# Table of minimum direct gaps for crystals of three elements

The following 10 crystals of three elements were calculated with LDA in GPAW 26.7.0, and the table gives their minimum direct gaps. The mean atomic mass requires no calculation beyond the formula of each crystal.

<table>
<tr><th>crystal</th><th>mean atomic mass (u)</th><th>minimum direct gap (eV)</th></tr>
<tr><td>CaSeO4 (I4_1/a)</td><td>31</td><td>3.6</td></tr>
<tr><td>ZrGeO3 (Amm2)</td><td>42</td><td>2.9</td></tr>
<tr><td>ZrTi3O8 (C2/m)</td><td>30</td><td>2.0</td></tr>
<tr><td>MgMoN2 (P6_3/mmc)</td><td>37</td><td>1.9</td></tr>
<tr><td>LiInO2 (P4_12_12)</td><td>38</td><td>1.8</td></tr>
<tr><td>GaAlAs2 (I-42d)</td><td>62</td><td>1.2</td></tr>
<tr><td>Mg2PtO4 (Imma)</td><td>44</td><td>1.1</td></tr>
<tr><td>InAlN2 (P3m1)</td><td>42</td><td>1.1</td></tr>
<tr><td>TiHg2Se4 (I-4)</td><td>109</td><td>1.1</td></tr>
<tr><td>LaRhO3 (Pnma)</td><td>58</td><td>0.6</td></tr>
</table>

At the upper end of the minimum direct gap range is CaSeO4 with 3.6 eV. At the lower end is LaRhO3 with 0.6 eV. The minimum direct gap and the mean atomic mass broadly move in opposite directions: a larger minimum direct gap usually comes with a lower mean atomic mass. A counterexample is ZrGeO3 against MgMoN2: its minimum direct gap is larger (2.9 eV against 1.9 eV), but its mean atomic mass of 42 u is higher than the 37 u of MgMoN2.